This table gives the Fermi velocity and lattice parameter c of 12 crystals of the NiAs type. The values are results of calculations with r2SCAN in VASP 6.6.1. Unlike the other columns, the mean atomic mass requires no calculation. The formula determines it.

| crystal | mean Fermi velocity (×10⁵ m/s) | c (Å) | mean atomic mass (u) |
|---|---|---|---|
| TiBi | 2.3 | 6.22 | 128 |
| NbAs | 3.2 | 6.97 | 84 |
| CoSn | 3.7 | 5.21 | 89 |
| HgS | 4.1 | 6.65 | 116 |
| CoBi | 4.7 | 5.30 | 134 |
| CoAs | 5.1 | 4.98 | 67 |
| CoP | 5.4 | 4.83 | 45 |
| CoSb | 5.5 | 5.16 | 90 |
| CdRh | 5.6 | 4.82 | 108 |
| HgTe | 6.4 | 7.36 | 164 |
| InBi | 8.4 | 7.46 | 162 |
| MgAu | 10.4 | 5.42 | 111 |

The lattice parameter c spans a range from 4.82 Å for CdRh to 7.46 Å for InBi. On the whole, the lattice parameter c is larger where the mean atomic mass is higher. This is a tendency, not a law. CoBi is an exception. Its mean atomic mass is higher than that of NbAs (134 u against 84 u). Yet its lattice parameter c, 5.30 Å, is smaller than that of NbAs, 6.97 Å. The same holds for CdRh and CoSn. The mean atomic mass of CdRh is 108 u, and that of CoSn is 89 u. Thus CdRh has the higher mean atomic mass. Its lattice parameter c of 4.82 Å is nevertheless smaller than the 5.21 Å of CoSn. The series CoP 4.83 Å, CoAs 4.98 Å, CoSb 5.16 Å, CoBi 5.30 Å follows one group downwards. At each step the lattice parameter c becomes larger.